# Crystals that contain zirconium: mean nearest-neighbour distance and minimum direct gap

Here we turn to 9 crystals that contain zirconium. Their mean nearest-neighbour distance and minimum direct gap, as calculated with PBE+U in the unnamed code, are listed in the table that follows.

| crystal | structure | mean nearest-neighbour distance (Å) | minimum direct gap (eV) |
|---|---|---|---|
| SrCaZr2O6 | Cmmm | 2.192 | 3.364 |
| LiLaZrTiO6 | P2/m | 2.102 | 2.686 |
| Ba2ZrHfO6 | P4/mmm | 2.280 | 3.475 |
| Sr2ZrHfO6 | P4/mmm | 2.250 | 3.726 |
| ZrGeO4 | Cmmm | 1.963 | 1.322 |
| Sr2ZrTiO6 | I4/m | 2.126 | 2.986 |
| Ce3ZrO8 | C2/c | 2.192 | 2.153 |
| Li2ZrWO6 | P4/m | 2.033 | 2.258 |
| Zr2SiGeO8 | Cmm2 | 1.890 | 2.485 |

We can see a general tendency here: where the mean nearest-neighbour distance is larger, the minimum direct gap is mostly larger as well. Ce3ZrO8 is one case that doesn't fit. Its mean nearest-neighbour distance of 2.192 Å is larger than the 2.102 Å of LiLaZrTiO6. Its minimum direct gap of 2.153 eV is smaller than the 2.686 eV of LiLaZrTiO6. The minimum direct gap is largest for Sr2ZrHfO6, where it reaches 3.726 eV, and smallest for ZrGeO4, where it comes to 1.322 eV. Averaging over the 3 crystals that contain strontium, we obtain a minimum direct gap of 3.359 eV, whereas the rest of the table gives 2.397 eV.